Calculations with PBEsol, carried out in VASP 6.6.1, provided the change in volume per atom and distance to the site's neighbours of the 12 gold-doped crystals given in the table.

<table>
<tr><th>crystal</th><th>crystal structure</th><th>defect</th><th>change in volume (%)</th><th>mean distance to neighbours (Å)</th></tr>
<tr><td>LiSb</td><td>P4/mmm</td><td>Au-doped, cell of 32 atoms</td><td>0.3</td><td>3.0689</td></tr>
<tr><td>SrGa2CdPd</td><td>Cmme</td><td>Au-doped, cell of 30 atoms</td><td>−0.9</td><td>2.8977</td></tr>
<tr><td>PtIr</td><td>Pmmn</td><td>Au-doped, cell of 32 atoms</td><td>0.4</td><td>2.7722</td></tr>
<tr><td>Al3CuAg</td><td>P3m1</td><td>Au-doped, cell of 45 atoms</td><td>−0.1</td><td>2.7403</td></tr>
<tr><td>AlCu</td><td>NiAs type</td><td>Au-doped, cell of 36 atoms</td><td>1.3</td><td>2.7239</td></tr>
<tr><td>Mn2SiS4</td><td>Pnma</td><td>Au-doped, cell of 28 atoms</td><td>−0.1</td><td>2.6559</td></tr>
<tr><td>Cu3Pt</td><td>Cu3Au type</td><td>Au-doped, cell of 32 atoms</td><td>0.4</td><td>2.6148</td></tr>
<tr><td>ZnPdP4</td><td>Pc</td><td>Au-doped, cell of 24 atoms</td><td>1.8</td><td>2.5855</td></tr>
<tr><td>MnCr2S4</td><td>spinel</td><td>Au-doped, cell of 28 atoms</td><td>0.4</td><td>2.3881</td></tr>
<tr><td>TiZnO3</td><td>R3c</td><td>Au-doped, cell of 40 atoms</td><td>1.7</td><td>2.2821</td></tr>
<tr><td>MgSiN2</td><td>R-3m</td><td>Au-doped, cell of 28 atoms</td><td>3.8</td><td>2.2701</td></tr>
<tr><td>PtO</td><td>P4_2/mmc</td><td>Au-doped, cell of 32 atoms</td><td>1.0</td><td>2.1812</td></tr>
</table>

The change in volume per atom ranges from −0.9 % for Au-doped SrGa2CdPd to 3.8 % for Au-doped MgSiN2. Where the distance to the site's neighbours is larger, the change in volume per atom is mostly smaller. An exception to this trend is Au-doped PtIr: its distance to the site's neighbours is larger than that of Au-doped Mn2SiS4 (2.7722 Å vs 2.6559 Å), yet its change in volume per atom is larger (0.4 % vs −0.1 %). The distance to the site's neighbours of Au-doped TiZnO3 is 2.2821 Å, close to the 2.2701 Å of Au-doped MgSiN2, whereas the change in volume per atom is 1.7 % for Au-doped TiZnO3 and 3.8 % for Au-doped MgSiN2.